Calculations with HSEsol in the unnamed plane-wave code give the maximum gap near the Fermi level and maximum atomic spin moment of the 8 point defects in crystals that contain gallium shown in the table. The crystal structures were relaxed beforehand with r2SCAN.

| crystal | crystal structure | defect | max. gap near the Fermi level (eV) | max. spin moment of an atom (μB) |
|---|---|---|---|---|
| AlGa3O6 | R3 | Zn-doped, cell of 40 atoms | 4.585 | 0.1 |
| Ga3InAs4 | P-43m | As interstitial, cell of 33 atoms | 0.278 | 0.1 |
| Sc2AlGaO6 | R3 | Sn-doped, cell of 40 atoms | 3.869 | 0.2 |
| AlGa7N8 | Cm | Si-doped, cell of 48 atoms | 1.170 | 0.2 |
| Sc2GaIn2N5 | Cm | N interstitial, cell of 31 atoms | 1.590 | 0.2 |
| Sc3GaO6 | R-3 | Sc vacancy (site 1 of 2), cell of 39 atoms | 4.864 | 0.3 |
| Al3GaO6 | Cm | Al vacancy (site 1 of 3), cell of 29 atoms | 3.754 | 0.7 |
| AlGaIn2As2P2 | Fmm2 | Fe-doped, cell of 32 atoms | 0.802 | 3.7 |

Plotting the maximum gap near the Fermi level against the maximum atomic spin moment for these entries gives no recognizable trend. The 4 crystals that contain oxygen have a mean maximum gap near the Fermi level of 4.268 eV. The others have a mean of 0.960 eV.